### Computed density, volume per atom and formation energy of crystals that contain boron

The calculations covered 8 crystals that contain boron. They were done in Quantum ESPRESSO with LDA. The table records the density, volume per atom and formation energy for each.

| crystal | density (g/cm³) | volume per atom (Å³) | formation energy (eV/atom) |
|---|---|---|---|
| Al2B3P3N2 (Cm) | 3.0 | 11.60 | -0.518 |
| B2PN (R3m) | 3.2 | 8.54 | -0.455 |
| Ga3BSbP3 (Pmm2) | 4.8 | 18.98 | -0.140 |
| ScZr2B6 (R-3m) | 5.5 | 9.80 | -1.045 |
| In2BSb3 (I-4m2) | 6.1 | 27.50 | 0.287 |
| B6Sb5As (P3m1) | 6.2 | 16.80 | 0.338 |
| TaNbB2O8 (I-4m2) | 6.8 | 8.65 | -3.064 |
| Re2B (I4/mcm) | 18.9 | 11.24 | -0.190 |

We saw a tendency in the table. Where the formation energy was higher, the volume per atom was mostly larger too. Compare B2PN with ScZr2B6. The formation energy of B2PN was -0.455 eV/atom, that of ScZr2B6 was -1.045 eV/atom. The volume per atom came to 8.54 Å³ and 9.80 Å³. So the volume per atom of B2PN was smaller, against the tendency. Of all the crystals, In2BSb3 reached the largest volume per atom: 27.50 Å³. B2PN had the smallest volume per atom: 8.54 Å³.